The table below lists the volume per atom and bulk modulus of 9 crystals that contain magnesium, all calculated with PBEsol in VASP 6.6.1.

```
crystal               volume per atom (Å³)  bulk modulus (GPa)
MgZn2 (cubic Laves)                  15.93               73.22
MgCd3Se2S2 (Cm)                      25.90               55.54
MgZn3O4 (Cm)                         11.86              138.91
Mg2ZnCdSeS3 (Amm2)                   23.01               59.12
Mg6InCd (P-6m2)                      21.61               43.29
MgZrTiO5 (Cmc2_1)                    12.34              158.26
Li7Mg (P-6m2)                        20.00               16.41
MgTa2O6 (Amm2)                       17.11               60.22
Mg2Pd (antifluorite)                 20.34               61.84
```

The volume per atom spans from 11.86 Å³ for MgZn3O4 up to 25.90 Å³ for MgCd3Se2S2. As a rule, though not a strict one, the crystals with a larger volume per atom are those with a lower bulk modulus. One exception is Mg2ZnCdSeS3 compared with Li7Mg. Although the volume per atom of Mg2ZnCdSeS3 is larger, at 23.01 Å³ against 20.00 Å³, its bulk modulus of 59.12 GPa is higher than the 16.41 GPa of Li7Mg.

Calculations of this kind do not show whether all of these crystals can be made, and some of them exist only on paper.